# Results for point defects in crystals that contain chlorine: maximum shift of a host atom, defect formation energy and outward shift of the neighbours

Using UPET with PET-OMat-S+D3(BJ), I calculated the maximum shift of a host atom, defect formation energy and outward shift of the neighbours of 14 point defects in crystals that contain chlorine, and these are the values.

```
crystal,crystal structure,defect,max. shift of a host atom (Å),defect formation energy (eV),mean outward shift of neighbours (Å)
MgZnCl4,P2/m,"Zn vacancy, cell of 23 atoms",0.248,5.309,0.1
Mg3ICl5,P31m,"Mg-on-Cl antisite (site 1 of 2), cell of 27 atoms",0.530,5.208,-0.4
K4Br3Cl,Im-3m,"Br vacancy, cell of 31 atoms",0.322,3.995,0.1
Pb2I3Cl,P3m1,"I vacancy (site 4 of 6), cell of 35 atoms",0.167,2.549,-0.1
K2BrCl,P4/mmm,"K vacancy (next to 2 Br and 4 Cl), cell of 31 atoms",0.141,3.577,0.1
Sr4CaCl10,Immm,"Ca-on-Sr antisite (site 2 of 2), cell of 30 atoms",0.071,0.475,-0.1
NbS2Cl2,C2/m,"Nb vacancy, cell of 29 atoms",0.386,5.043,0.0
Ag4I3Cl,P3m1,"Ag vacancy (site 1 of 4), cell of 31 atoms",0.184,0.451,-0.1
CsAuCl3,I4/mmm,"Cs vacancy, cell of 29 atoms",0.139,4.858,0.0
Na3Li3I2Cl4,P2/m,"Cl vacancy (site 2 of 2), cell of 23 atoms",0.217,4.941,0.1
CsSrCl3,Cmcm,"Sr vacancy, cell of 29 atoms",0.907,9.377,0.3
Cs3Rb3IBr2Cl3,Cmm2,"Cs vacancy (next to 2 Br, 4 Cl, 4 Cs, 2 I and 2 Rb), cell of 35 atoms",0.432,3.047,0.0
BiSCl,Pnma,"Cl vacancy, cell of 23 atoms",0.129,2.804,0.1
CdSnCl6,–,"Sn vacancy, sheet, cell of 31 atoms",0.451,8.755,-0.3
```

Crystals with a higher defect formation energy mostly have a larger maximum shift of a host atom as well. Compared with the Cs vacancy in Cs3Rb3IBr2Cl3, the Cl vacancy in Na3Li3I2Cl4 has a higher defect formation energy (4.941 eV against 3.047 eV) and still a maximum shift of a host atom that is smaller (0.217 Å against 0.432 Å). Taking the 3 crystals that contain caesium separately, I get a mean maximum shift of a host atom of 0.493 Å. The other crystals average 0.259 Å.

The pure elements serve as the reference for exchanged atoms, and all defects are neutral.